### Calculated outward shift of the neighbours, maximum shift of a host atom and maximum gap near the Fermi level for point defects in crystals that contain zinc

The table below lists outward shift of the neighbours, maximum shift of a host atom and maximum gap near the Fermi level for 6 point defects in crystals that contain zinc. All values were calculated with PBEsol in VASP.

\begin{tabular}{lrrrrr}
\hline
crystal & crystal structure & defect & mean outward shift of neighbours (Å) & max. shift of a host atom (Å) & max. gap near the Fermi level (eV) \\
\hline
ZnS & P6\_3mc & Zn vacancy (site 2 of 2), cell of 31 atoms & -0.065 & 0.1 & 2.1 \\
ZnGa2O4 & spinel & Zn-on-Ga antisite, cell of 28 atoms & 0.051 & 0.1 & 2.0 \\
ZnHgSeSO8 & Pm & O vacancy (site 3 of 6), cell of 23 atoms & -0.191 & 0.3 & 1.8 \\
MgZnSnO4 & Imma & O vacancy (next to 1 Mg, 2 Sn and 1 Zn), cell of 27 atoms & 0.012 & 0.2 & 1.2 \\
ZnCdSe2 & R3m & Cd-on-Zn antisite, +2\% biaxial strain in the (0001) plane, cell of 28 atoms & 0.152 & 0.2 & 0.6 \\
MgZn2CdO4 & P3m1 & O vacancy (next to 3 Mg and 1 Zn), cell of 31 atoms & -0.047 & 0.3 & 0.5 \\
\hline
\end{tabular}

Maximum shift of a host atom and maximum gap near the Fermi level mostly move in opposite directions. Where the maximum shift of a host atom is larger, the maximum gap near the Fermi level is usually smaller. The O vacancy in ZnHgSeSO8 is one case that doesn't fit. Its maximum shift of a host atom of 0.3 Å is larger than the 0.2 Å of the Cd-on-Zn antisite in ZnCdSe2. Its maximum gap near the Fermi level of 1.8 eV is larger than the 0.6 eV of the Cd-on-Zn antisite in ZnCdSe2. The Zn vacancy in ZnS comes out with the largest maximum gap near the Fermi level, 2.1 eV. At the other end is the O vacancy in MgZn2CdO4, with 0.5 eV.